Calculated volume per atom and density for crystals of space group Amm2 that contain sulfur

The table below gives the volume per atom and density of 10 crystals of space group Amm2 that contain sulfur, as calculated with PET-OMAD-S in UPET.

```
crystal	volume per atom (Å³)	density (g/cm³)
K5PS4Cl2	30.013	1.96
KNa2S3	24.713	2.03
Li5PS4Cl2	18.052	2.03
Mg2ScCuS4	21.455	2.76
Cs5KS6	36.447	3.40
Cd4SeS3	25.550	5.08
GeSnSeS	22.968	5.47
Na4Au2CS	19.291	5.70
TaCuS3	17.042	6.64
Hg4TeSe2S	29.355	7.92
```

When the crystals are compared by volume per atom and by density, no clear connection between the two is found. The density follows from the mean atomic mass in u divided by the volume per atom in Å³, times 1.6605 to convert to g/cm³.